What follows is a set of 12 point defects in crystals that contain oxygen, with the gap between filled and empty levels and maximum atomic spin moment of each worked out by calculation with LDA in CP2K 2026.2. The crystal structures had already been relaxed with PBEsol before these calculations were made.

| crystal | crystal structure | defect | gap between filled and empty levels (eV) | max. spin moment of an atom (μB) |
|---|---|---|---|---|
| KAlGeO4 | P31c | Ga-doped, cell of 42 atoms | 0.000 | 0.2 |
| Al3InO6 | R3 | Pb-doped, cell of 40 atoms | 0.000 | 0.4 |
| Sc2AlInO6 | R3 | Sn-doped, cell of 40 atoms | 0.000 | 0.5 |
| AlGa3O6 | R3 | Hg-doped, cell of 40 atoms | 0.000 | 0.1 |
| ScGa2InO6 | P-3m1 | Zn-doped, cell of 30 atoms | 0.060 | 0.2 |
| ScFeBi2O6 | R3 | Mn-doped, cell of 40 atoms | 0.092 | 4.1 |
| ZrTiO4 | Cm | 16.7% V | 0.110 | 0.9 |
| AlPO4 | I-4 | Cu interstitial, −1.5% biaxial strain in the (001) plane, cell of 49 atoms | 0.142 | 0.8 |
| ZrO2 | I4_1/amd | Zr vacancy, cell of 29 atoms | 0.179 | 0.7 |
| La3FeO6 | Cmc2_1 | 8.33% N | 0.258 | 3.9 |
| ZrTiPb2O6 | P4mm | V-doped, cell of 40 atoms | 0.334 | 1.0 |
| MnO | R-3m | O vacancy, −3.6% biaxial strain in the (0001) plane, cell of 27 atoms | 0.436 | 4.6 |

- Those 5 crystals that contain aluminium come out at 0.028 eV for the mean gap between filled and empty levels, and the remaining crystals at 0.210 eV.
- A larger maximum atomic spin moment tends to go with a larger gap between filled and empty levels in this table.
- The trend is not without exceptions. The maximum atomic spin moment of Mn-doped ScFeBi2O6 is larger than that of the Zr vacancy in ZrO2, 4.1 μB compared with 0.7 μB, but the gap between filled and empty levels of Mn-doped ScFeBi2O6 is smaller: 0.092 eV against 0.179 eV.